For 15 crystals of four elements, I give the net spin moments per atom below. These are calculated values, obtained with PBEsol as implemented in GPAW with local orbitals. Mean atomic masses come from the chemical formulas and are not part of the computed results.

```
crystal      structure  net moment per atom (μB)  mean atomic mass (u)
HfCoIrSi2         Cmme                     0.034                    97
Hf3Co3Si2Ge        P-6                     0.002                    93
MnHgSeS           P3m1                     1.241                    92
TaFeTe2O2         Cmmm                     0.000                    87
Ba4Co2P3Cl3       C2/m                     0.298                    72
TaFeSe2O2         P2/m                     0.000                    71
AlFeBi2O6           R3                     0.500                    60
Sr2CdMoS6         I4/m                     0.062                    58
TaFeS2O2          P2/m                     0.000                    55
CoCu2SnS4        I-42m                     0.327                    54
Mn6GaInC2        Fm-3m                     0.821                    54
FeCu6GeS8        F-43m                     0.166                    48
Nb2VWO8           Cmm2                     0.179                    46
TaNbV2O8          Pmm2                     0.322                    42
AlFe3AuB7           Pm                     0.001                    39
```

Across this table, knowing the mean atomic mass says little about the net spin moment per atom. The mean atomic mass hardly differs between Hf3Co3Si2Ge (93 u) and MnHgSeS (92 u), while the net spin moment per atom does, at 0.002 μB against 1.241 μB.

Caveat: calculations of this kind say nothing about whether all of these crystals can be made, and some have only been described on paper.